Below are maximum atomic spin moment and mean nearest-neighbour distance of 10 crystals of space group P-6m2 that contain sulfur. The values come from PBE+D3(BJ) calculations run in VASP 6.6.1. Atomic masses were taken from the formulas. They are not calculation output.

```
crystal   max. spin moment of an atom (μB)  mean nearest-neighbour distance (Å)  mean atomic mass (u)
VWTe2S2                                0.7                                 2.55                    92
VSnTe2S2                               0.9                                 2.66                    81
VSnSe2S2                               0.9                                 2.55                    65
V3WSe4S4                               0.8                                 2.41                    65
TaVS4                                  0.8                                 2.41                    60
V2WMoS8                                0.7                                 2.37                    53
Nb3MoS8                                0.0                                 2.45                    53
VMo3S8                                 0.7                                 2.38                    50
NbVMo2S8                               0.8                                 2.40                    49
TiVMo2S8                               0.8                                 2.39                    46
```

In most pairs of crystals, the one with the higher mean atomic mass also has the larger mean nearest-neighbour distance. V2WMoS8 and NbVMo2S8 go against this tendency. V2WMoS8 has the higher mean atomic mass (53 u against 49 u), yet its mean nearest-neighbour distance is smaller: 2.37 Å against 2.40 Å. At the top of the mean nearest-neighbour distance range is VSnTe2S2 with 2.66 Å. At the bottom is V2WMoS8 with 2.37 Å.

These calculations do not show whether every one of these crystals can be made. Some exist only on paper.